Listed below are 12 films with (001) faces with their band gap and electron affinity. These are calculated values, obtained with PBE0@PBE in GPAW. For the structures themselves, I relied on an earlier relaxation with r2SCAN.

| crystal | crystal structure | film | band gap (eV) | electron affinity (eV) |
|---|---|---|---|---|
| C(001) | Ia-3 | 8.9 Å, H-capped | 3.931 | 0.47 |
| Li4HN(001) | I4_1/a | 4.9 Å | 2.671 | 1.01 |
| NaCl(001) | rock salt | 5.6 Å | 7.155 | 1.11 |
| LiH(001) | rock salt | 16.1 Å | 3.915 | 1.17 |
| BaBr2(001) | Pnma | 4.9 Å | 6.964 | 1.67 |
| Ge(001) | diamond | 5.7 Å, H-capped | 3.455 | 2.37 |
| SiO2(001) | C2/c | 3.4 Å | 7.505 | 2.63 |
| KSbS2(001) | C2/c | 8.8 Å | 2.815 | 2.63 |
| PbSe(001) | rock salt | 9.3 Å | 1.862 | 3.25 |
| AgCl(001) | rock salt | 8.2 Å | 3.343 | 3.69 |
| SiGeO4(001) | P-42_1m | 5.6 Å | 5.696 | 4.09 |
| SnO2(001) | P4_2/mnm | 6.4 Å | 3.167 | 5.48 |

At 5.48 eV, the electron affinity of SnO2(001) is the largest in the table. That of C(001), at 0.47 eV, is the smallest. The electron affinity does not follow the band gap in any clear way here. Averaged over the 3 crystals that contain oxygen, the electron affinity is 4.07 eV. For the remaining crystals it is 1.93 eV.